# Bulk modulus, lattice parameter a and Debye temperature for a set of crystals of space group P-3m1 that contain bismuth

The bulk modulus, lattice parameter a and Debye temperature listed here for 16 crystals of space group P-3m1 that contain bismuth are calculated values. We obtained them with MACE-MPA-0 in MACE.

```
crystal,bulk modulus (GPa),a (Å),elastic Debye temperature (K)
YAl2BiO6,166,3.517,477.8
Ga2InBiO6,154,3.482,410.1
LuIn2BiO6,142,3.685,346.5
ScIn2BiO6,139,3.641,364.3
YSc2BiO6,135,3.628,432.6
LaSc2BiO6,132,3.710,406.9
LaIn2BiO6,126,3.823,337.2
AlAu2BiO4,113,3.238,221.1
GaCu2BiO4,102,3.316,246.6
ScAu2BiO4,99,3.457,228.0
Ni4Bi3Sb,92,4.118,257.2
Ni2SnBi,91,4.072,261.0
ZnNiBi2,62,4.472,196.5
Bi2SbTe2S,50,4.589,134.1
Na3Bi2PS6,41,3.968,285.6
BaSrMg4Bi4,34,4.898,193.1
```

YAl2BiO6 has the highest Debye temperature in the table, at 477.8 K. The lowest Debye temperature belongs to Bi2SbTe2S, at 134.1 K. Across the table, a higher Debye temperature tends to go with a higher bulk modulus. Compare Na3Bi2PS6 with AlAu2BiO4. Although Na3Bi2PS6 has the higher Debye temperature (285.6 K, against 221.1 K), its bulk modulus of 41 GPa is lower than the 113 GPa of AlAu2BiO4.